Listed here are density of states near the Fermi level and Fermi velocity for 8 crystals that contain gold. The values were obtained from calculations with PBE in FLEUR. The mean atomic mass was obtained from the formula, not from the calculations.

\begin{tabular}{lrrrr}
\hline
crystal & structure & DOS within 0.2 eV of the Fermi level (states/eV per atom) & mean Fermi velocity (×10⁵ m/s) & mean atomic mass (u) \\
\hline
NiAu & P4/mmm & 1.25 & 2.796 & 128 \\
InAuSb2 & P3m1 & 0.59 & 5.916 & 139 \\
MnAu2 & I4/mmm & 0.33 & 7.898 & 150 \\
Cu2AuSn & F-43m & 0.25 & 10.188 & 111 \\
Ga3Au & Fm-3m & 0.35 & 10.950 & 102 \\
CdAg2Au & P3m1 & 0.30 & 10.988 & 131 \\
InAg2Au & P3m1 & 0.24 & 11.048 & 132 \\
MgAu & CsCl type & 0.28 & 12.979 & 111 \\
\hline
\end{tabular}

Where the density of states near the Fermi level is higher, the Fermi velocity is usually lower. Not all crystals follow this pattern. For CdAg2Au, the density of states near the Fermi level is 0.30 states/eV per atom and thus higher than the 0.25 states/eV per atom of Cu2AuSn, while the Fermi velocity of CdAg2Au (10.988 ×10⁵ m/s) is higher than that of Cu2AuSn (10.188 ×10⁵ m/s). NiAu shows the highest density of states near the Fermi level of the table and InAg2Au the lowest.